The values in this table come from PBE calculations in VASP 6.6.1 and cover the density of states near the Fermi level and lattice parameter a of 11 crystals of space group Pmm2 that contain oxygen.

```
crystal	DOS within 0.2 eV of the Fermi level (states/eV per atom)	a (Å)
Ba2Ge2SO5	0.17	4.159
Ba2CdGeO5	0.16	4.101
Ba2NbFeO6	0.23	4.035
TiTaPb2O6	0.31	4.032
Ca2NbFeO6	0.21	3.877
KTiTeO	0.59	3.611
CrMoO6	0.18	3.600
RbTiSeO	0.45	3.579
KTiSeO	0.46	3.564
KTiSO	0.48	3.499
LiNbSO	0.31	3.214
```

KTiTeO has the highest density of states near the Fermi level in the table, at 0.59 states/eV per atom, and Ba2CdGeO5 the lowest, at 0.16 states/eV per atom. A larger lattice parameter a tends to go with a lower density of states near the Fermi level in this table.

KTiTeO departs from this tendency: its lattice parameter a is larger than that of LiNbSO (3.611 Å against 3.214 Å), yet its density of states near the Fermi level is higher (0.59 states/eV per atom against 0.31 states/eV per atom). The lattice parameter a hardly separates CrMoO6 (3.600 Å) from KTiSeO (3.564 Å), while the density of states near the Fermi level does: 0.18 states/eV per atom against 0.46 states/eV per atom. For the 3 crystals that contain potassium, the mean density of states near the Fermi level comes to 0.51 states/eV per atom. The remaining crystals average 0.25 states/eV per atom. In the series KTiSO 0.48 states/eV per atom, KTiSeO 0.46 states/eV per atom, KTiTeO 0.59 states/eV per atom, one element moves down its group, and the density of states near the Fermi level rises at some steps and falls at others.